Volume per atom and lattice thermal conductivity at 300 K in a set of crystals that contain magnesium

We used UPET with PET-OMAD-S to calculate the volume per atom and lattice thermal conductivity at 300 K of 7 crystals that contain magnesium. The table shows what came out. We did not need any calculation for the mean atomic mass, because it comes straight from the formula.

| crystal | mean atomic mass (u) | volume per atom (Å³) | lattice thermal conductivity at 300 K (W/(m K)) |
|---|---|---|---|
| MgHg2S3 (I-4m2) | 86.94 | 24.299 | 1 |
| Mg3BeSe4 (P-43m) | 49.73 | 23.541 | 14 |
| Ca2MgS3 (P-3m1) | 33.44 | 20.585 | 11 |
| MgCd2O3 (P3m1) | 49.52 | 14.696 | 11 |
| Mg2SnO4 (spinel) | 33.05 | 11.299 | 26 |
| CaMg3O4 (Pm-3m) | 22.12 | 10.638 | 13 |
| Mg3ZnSi2O8 (R-3m) | 23.03 | 9.502 | 12 |

- Most of the time, the crystals whose volume per atom is larger are also the ones whose mean atomic mass is higher.
- One case that goes against this is Ca2MgS3 compared with MgCd2O3. With a volume per atom of 20.585 Å³ against 14.696 Å³, Ca2MgS3 has the larger volume per atom, but its mean atomic mass of 33.44 u is lower than the 49.52 u of MgCd2O3.
- Of all the crystals in the table, MgHg2S3 has the largest volume per atom (24.299 Å³) and Mg3ZnSi2O8 the smallest (9.502 Å³).
- We split the table into the 4 crystals that contain oxygen and the others. The mean volume per atom is 11.534 Å³ for the first group and 22.808 Å³ for the second.